Densities across crystals of space group I-4m2 that contain oxygen

Below are densities of 11 crystals of space group I-4m2 that contain oxygen. None of the values is measured. They were computed in MACE with MACE-MPA-0. The formula determines the mean atomic mass. No calculation was involved.

| crystal | density (g/cm³) | mean atomic mass (u) |
|---|---|---|
| GeO2 | 3.2 | 35 |
| TiGeO4 | 4.5 | 31 |
| TiSnO4 | 4.9 | 38 |
| GdErV2O8 | 5.5 | 46 |
| LaTi2TaO8 | 5.6 | 45 |
| GdV2BiO8 | 5.7 | 50 |
| HfSiO4 | 6.5 | 45 |
| LuScTa2O8 | 7.1 | 59 |
| TiAg2PbO4 | 7.8 | 67 |
| Hf2SiPbO8 | 7.9 | 60 |
| NaLu2AgO4 | 8.4 | 68 |

No crystal here exceeds NaLu2AgO4 in density, at 8.4 g/cm³. None falls below GeO2, at 3.2 g/cm³. The density and the mean atomic mass tend to rise together. Crystals with a higher density mostly have a higher mean atomic mass.

HfSiO4 goes against this trend. Its density is higher than that of GdErV2O8, 6.5 g/cm³ against 5.5 g/cm³. Yet its mean atomic mass is lower, 45 u against 46 u. GdErV2O8 has the heavier atoms. Yet HfSiO4 is the denser crystal. The atoms of GdErV2O8 occupy 14.0 Å³ each, against 11.5 Å³. Density is mass over volume per atom. The extra volume outweighs the extra mass.